## The net spin moment per atom and volume per atom of crystals of space group P4/mmm

Below are calculated values of the net spin moment per atom and volume per atom for 12 crystals of space group P4/mmm. The method is WC, and the program is GPAW 26.7.0. The mean atomic mass depends only on the formula, not on the calculations.

```
crystal     net moment per atom (μB)  mean atomic mass (u)  volume per atom (Å³)
FePt                             1.6                125.46                13.563
FeNi                             1.6                 57.27                10.895
CrFe3                            1.4                 54.88                11.060
FeAg                             1.4                 81.86                14.349
Mn2AlCo4Ge                       1.1                 55.65                11.342
FeNiPt2                          1.0                126.17                13.248
CoAg                             0.9                 83.40                13.801
FeNiAu2                          0.8                127.12                14.308
NbCo2Ni                          0.2                 67.37                11.757
NbCo2Pt                          0.2                101.46                12.974
NiAg                             0.1                 83.28                13.561
CaNiO2                           0.1                 32.69                11.162
```

The net spin moment per atom averages 1.3 μB over the 6 crystals that contain iron. Over the rest it averages 0.4 μB. The data give no clear trend between the net spin moment per atom and the volume per atom.